The minimum optical phonon frequency, density, shear modulus and bulk modulus shown for these 10 crystals that contain gold come from PET-OMat-S calculations run in UPET.

| crystal | structure | min. optical phonon at Γ (cm⁻¹) | density (g/cm³) | shear modulus (GPa) | bulk modulus (GPa) |
|---|---|---|---|---|---|
| YMgInAu | F-43m | 58.50 | 7.887 | 18.27 | 65.5 |
| V2FeAuO7 | C2 | 84.33 | 5.198 | 38.10 | 75.1 |
| FeAu7 | Fm-3m | 36.92 | 17.083 | 13.91 | 135.9 |
| CoCuAu2Pd2 | Pm | 63.26 | 13.334 | 42.26 | 146.0 |
| Ni3CuAu2Sn6 | P-3m1 | 42.70 | 9.555 | 36.97 | 92.1 |
| Cu5AuSn2 | Amm2 | 60.94 | 10.082 | 27.40 | 100.9 |
| Ag5Au4 | I4/mmm | 66.93 | 13.739 | 22.60 | 107.7 |
| AuPd5Sn2 | Amm2 | 42.36 | 11.889 | 31.15 | 138.1 |
| BaTaAl4Au4 | P4mm | 26.19 | 9.957 | 9.38 | 81.0 |
| CuAuSn2 | P3m1 | 31.83 | 9.570 | 23.69 | 71.8 |

Of the crystals listed, FeAu7 has the highest density, at 17.083 g/cm³, and V2FeAuO7 the lowest, at 5.198 g/cm³. Where the bulk modulus is higher, the density is usually higher as well. One exception is CoCuAu2Pd2. It has a higher bulk modulus than FeAu7, 146.0 GPa against 135.9 GPa, but a lower density, 13.334 g/cm³ against 17.083 g/cm³. AuPd5Sn2 and Ag5Au4 form a further exception: AuPd5Sn2 has the higher bulk modulus (138.1 GPa against 107.7 GPa), yet its density is lower than that of Ag5Au4 (11.889 g/cm³ against 13.739 g/cm³). For FeAu7 and AuPd5Sn2, the bulk modulus is close, at 135.9 GPa and 138.1 GPa. The density, at 17.083 g/cm³ and 11.889 g/cm³, is not.